### Calculated density of states near the Fermi level and work function of films with (110) faces

This table brings together the density of states near the Fermi level and work function of 7 films with (110) faces. The numbers come from calculations with RPBE in GPAW 26.7.0. Before these calculations, all structures had been relaxed with PBE.

| crystal | crystal structure | film | DOS within 0.2 eV of the Fermi level (states/eV per atom) | work function (eV) |
|---|---|---|---|---|
| HfTiCN(110) | P4/mmm | 9.0 Å | 0.256 | 3.019 |
| HfSi(110) | NiAs type | 9.7 Å | 0.306 | 4.364 |
| ZnCu4(110) | I4/m | 8.2 Å | 0.322 | 4.084 |
| MnSb4(110) | C2/m | 11.8 Å | 0.506 | 4.397 |
| TiSiGe(110) | F222 | 6.4 Å | 0.523 | 4.535 |
| AlCo(110) | CsCl type | 10.1 Å | 0.588 | 4.763 |
| AlGaCoRu(110) | P4mm | 8.4 Å | 1.005 | 4.638 |

The work function and the density of states near the Fermi level follow each other fairly well. A larger work function usually means a higher density of states near the Fermi level. Compare HfSi(110) with ZnCu4(110): the work function is larger for HfSi(110) (4.364 eV against 4.084 eV), while the density of states near the Fermi level is lower (0.306 states/eV per atom against 0.322 states/eV per atom). The highest density of states near the Fermi level belongs to AlGaCoRu(110) and the lowest density of states near the Fermi level to HfTiCN(110), with 1.005 states/eV per atom and 0.256 states/eV per atom respectively.